Below are 9 films with (11-20) faces. For each one, unnamed-code calculations at the HSE06 level give the band gap, electron affinity and ionisation energy shown. The crystal structures were relaxed with PBEsol before these calculations.

```
crystal,crystal structure,film,band gap (eV),electron affinity (eV),ionisation energy (eV)
Al2SbP(11-20),R3m,14.4 Å,0.9,4.340,5.2
Si2Ge(11-20),P3m1,"5.8 Å, H-capped",2.2,3.028,5.2
Cs2TiBr3Cl3(11-20),R3m,11.1 Å,2.9,4.370,7.3
SrCdSnH2(11-20),P3m1,14.2 Å,0.6,3.676,4.3
Sc2O3(11-20),P-3m1,10.1 Å,4.4,1.350,5.7
GaAgBrN(11-20),R3m,8.3 Å,1.7,5.263,6.9
GaIn3N4(11-20),R3m,5.2 Å,1.4,4.270,5.7
Zr2AuIrSn2(11-20),R3m,9.0 Å,0.2,4.087,4.2
B2PN(11-20),P3m1,10.1 Å,1.2,3.684,4.9
```

The band gap ranges from 0.2 eV for Zr2AuIrSn2(11-20) up to 4.4 eV for Sc2O3(11-20). As the ionisation energy rises, the band gap tends to rise too. GaIn3N4(11-20) and Si2Ge(11-20) go against the tendency. The ionisation energy of GaIn3N4(11-20) is higher (5.7 eV, compared with 5.2 eV), and still its band gap is smaller: 1.4 eV compared with 2.2 eV.